# Calculated maximum shift of a host atom and outward shift of the neighbours of point defects in crystals that contain selenium

Calculated values of the maximum shift of a host atom and outward shift of the neighbours are reported for 16 point defects in crystals that contain selenium. LAMMPS was used throughout, with Stillinger-Weber as the method.

```
crystal        crystal structure                                                   defect  max. shift of a host atom (Å)  mean outward shift of neighbours (Å)
Zn4CdSe5                     R3m               Se vacancy (site 3 of 5), cell of 29 atoms                           0.03                                 0.020
Zn2Cd3Se2S3                  R3m               Cd vacancy (site 1 of 3), cell of 29 atoms                           0.03                                -0.027
Cd3HgSeS3                   P3m1                             Hg vacancy, cell of 31 atoms                           0.01                                 0.007
W2SeS3                         –  Se-on-S antisite (site 2 of 3), sheet, cell of 36 atoms                           0.03                                 0.017
Zn2SeS                       R3m      Zn vacancy (next to 1 S and 3 Se), cell of 27 atoms                           0.33                                -0.222
Zn2CdHg3Se3S3               P31m                       S-on-Se antisite, cell of 36 atoms                           0.08                                -0.069
Cd3Hg2Te3Se2                 R3m       Te-on-Se antisite (next to 4 Cd), cell of 30 atoms                           0.13                                 0.122
Cd4TeSeS2                    R3m                             Te vacancy, cell of 31 atoms                           0.18                                -0.123
CdHgSeS                      R3m                             Cd vacancy, cell of 27 atoms                           0.48                                -0.332
ZnCd2SeS2                  I-4m2                             Cd vacancy, cell of 29 atoms                           0.40                                -0.142
Zn2TeSe                     P3m1               Te vacancy (site 1 of 3), cell of 35 atoms                           0.14                                -0.098
Zn3Se2S                     P3m1                       Se-on-S antisite, cell of 24 atoms                           0.08                                 0.066
Zn2CdSe3                    P3m1                             Cd vacancy, cell of 23 atoms                           0.41                                -0.281
Zn6SeS5                     P3m1               Zn vacancy (site 1 of 6), cell of 35 atoms                           0.33                                -0.326
Cd2SeS                      P3m1                             Se vacancy, cell of 35 atoms                           0.06                                -0.038
Cd2TeSe                    P-4m2                      Te-on-Se antisite, cell of 32 atoms                           0.13                                 0.128
```

- On the whole, crystals with a larger outward shift of the neighbours are found to have a smaller maximum shift of a host atom.
- An exception is found for the Te-on-Se antisite in Cd2TeSe and the Cd vacancy in Zn2Cd3Se2S3. The outward shift of the neighbours of the Te-on-Se antisite in Cd2TeSe is larger (0.128 Å against -0.027 Å), yet its maximum shift of a host atom is larger (0.13 Å against 0.03 Å).
- A further exception is found for the Te-on-Se antisite in Cd3Hg2Te3Se2 and the Hg vacancy in Cd3HgSeS3. Although the outward shift of the neighbours of the Te-on-Se antisite in Cd3Hg2Te3Se2 is larger (0.122 Å against 0.007 Å), its maximum shift of a host atom is larger (0.13 Å against 0.01 Å).
- Of all entries, the Cd vacancy in CdHgSeS shows the largest maximum shift of a host atom (0.48 Å) and the Hg vacancy in Cd3HgSeS3 the smallest (0.01 Å).